Here we collect calculated values of the maximum atomic spin moment and density of states near the Fermi level for 16 films that contain cobalt. Every value comes from PBEsol calculations run in GPAW 26.7.0 with local orbitals.

| crystal | crystal structure | film | max. spin moment of an atom (μB) | DOS within 0.2 eV of the Fermi level (states/eV per atom) |
|---|---|---|---|---|
| Fe5Co2(110) | C2/m | 3.8 Å | 2.688 | 1.05 |
| FeCoPt2(110) | Pmmm | 8.7 Å | 2.958 | 0.97 |
| CoO(001) | rock salt | 10.4 Å | 2.505 | 1.60 |
| CoAg(11-20) | WC type | 5.3 Å | 1.769 | 1.00 |
| CoRu(111) | – | 8 Å, Ru at the surface | 1.072 | 1.53 |
| MnGaCo2(110) | Heusler | 4.0 Å | 3.086 | 1.25 |
| Al2CoPt(001) | P2_1 | 4.7 Å | 0.833 | 0.78 |
| CoCu4(100) | C2/m | 3.7 Å | 1.681 | 0.88 |
| Co2Ag(110) | I4/mmm | 5.7 Å | 1.812 | 0.83 |
| VCo2Sn(110) | Heusler | 4.2 Å | 0.074 | 1.31 |
| CoCu(100) | P4/nmm | 7.1 Å | 1.736 | 0.87 |
| AlCo2Pt(100) | I4/mmm | 9.1 Å | 1.442 | 1.18 |
| FeCoB2(010) | Pmc2_1 | 3.9 Å | 2.229 | 0.93 |
| CoPt(11-20) | WC type | 6.7 Å | 1.988 | 1.36 |
| Al2Co(11-20) | CdI2 type | 4.1 Å | 1.331 | 0.89 |
| FeCo(100) | Cmmm | 5.6 Å | 2.802 | 1.14 |

The highest density of states near the Fermi level in the table belongs to CoO(001), at 1.60 states/eV per atom, and the lowest to Al2CoPt(001), at 0.78 states/eV per atom. The maximum atomic spin moment and the density of states near the Fermi level show no obvious connection across these crystals.